Below are the surface energy, ionisation energy, mean nearest-neighbour distance and minimum direct gap of 10 films with (100) faces, obtained from PBEsol calculations in Quantum ESPRESSO 7.5.

```
crystal	crystal structure	film	surface energy (J/m²)	ionisation energy (eV)	mean nearest-neighbour distance (Å)	minimum direct gap (eV)
GeSnO4(100)	Cmmm	6.5 Å	1.0	8.2	1.89	1.19
ZrTiO4(100)	C2/m	5.1 Å	1.2	6.0	1.96	2.48
PdSeS(100)	Pca2_1	5.8 Å	0.4	5.4	2.27	0.87
GaIn4P5(100)	Imm2	4.1 Å	0.6	5.4	2.41	1.70
La2BiN(100)	P4/nmm	9.5 Å	0.8	3.0	2.51	0.47
In5SbP4(100)	I-4m2	8.5 Å	0.6	4.7	2.55	0.72
Pb2SeS(100)	P4/nmm	6.4 Å	0.5	4.5	2.69	1.00
AlIn2Sb3(100)	I-4m2	4.5 Å	0.4	4.9	2.71	1.03
PbCl2(100)	Pnma	7.5 Å	0.4	5.7	2.74	2.84
Ba2Sr2P2O(100)	I4/mmm	4.8 Å	0.6	2.3	2.75	0.82
```

No crystal in the table exceeds GeSnO4(100) in ionisation energy, at 8.2 eV, and none falls below Ba2Sr2P2O(100), at 2.3 eV. Ordered by ionisation energy, the crystals fall roughly into the same order of minimum direct gap. GeSnO4(100) is an exception: its ionisation energy is higher than that of PbCl2(100) (8.2 eV against 5.7 eV), yet its minimum direct gap is smaller (1.19 eV against 2.84 eV).